## Computed formation energy and lattice parameter a for a set of crystals of space group P3m1 that contain selenium

For 7 crystals of space group P3m1 that contain selenium, the table reports the formation energy and lattice parameter a. All entries come from PBE+D3(BJ) calculations that we run in VASP.

```
crystal    formation energy (eV/atom)  a (Å)
Sc8TeSe3                       −0.935   3.61
Nb2Te3Se                       −0.540   3.58
Ti2TeSe3                       −0.888   3.49
ZrNbW2Se8                      −0.738   3.40
VWTe2Se2                       −0.388   3.40
VW3Te2Se6                      −0.448   3.34
Re2TeSeS2                      −0.150   3.27
```

A higher formation energy mostly goes with a smaller lattice parameter a in this set. Compared with Ti2TeSe3, Nb2Te3Se has a higher formation energy (−0.540 eV/atom against −0.888 eV/atom), yet a larger lattice parameter a (3.58 Å against 3.49 Å), contrary to the trend. With 3.61 Å, Sc8TeSe3 reaches the largest lattice parameter a of the set. Re2TeSeS2 marks the other end with 3.27 Å. Averaged over the 3 crystals that contain tungsten, the lattice parameter a is 3.38 Å. The other crystals give a mean of 3.49 Å.

Calculations of this kind leave open whether each of these crystals can be synthesised. Some of them exist only as computed structures.